### Elastic constant C13, bulk modulus, density and Young's modulus of crystals of space group I4/m

This table holds 9 crystals of space group I4/m. The elastic constant C13, bulk modulus, density and Young's modulus shown for each were calculated with r2SCAN in the unnamed code.

```
crystal    C13 (GPa)  bulk modulus (GPa)  density (g/cm³)  Young's modulus (GPa)
Co4W          206.81                 243           12.053                  275.0
CrPt4         193.91                 233           18.408                  192.8
ThIn4C4        52.63                 126            8.333                  133.9
Hf5Se4         73.88                  95           10.522                  129.1
CrPd4         153.23                 169           10.695                  125.5
Sr2LiRuO6      80.59                 100            5.292                  101.8
Cu4W          160.63                 196           11.735                  101.6
Au4W          171.68                 189           18.990                   89.0
Sr2AgSbO6      81.30                 126            6.189                   69.0
```

The elastic constant C13 ranges from 52.63 GPa for ThIn4C4 up to 206.81 GPa for Co4W. A higher bulk modulus tends to come with a higher elastic constant C13 here, although the pattern is not strict.

Among the exceptions I count ThIn4C4 and Sr2LiRuO6. Here the crystal with the higher bulk modulus, ThIn4C4 (126 GPa against 100 GPa), has the lower elastic constant C13 (52.63 GPa against 80.59 GPa). A mean elastic constant C13 of 179.71 GPa holds for the 3 crystals that contain tungsten, and one of 105.92 GPa for all others.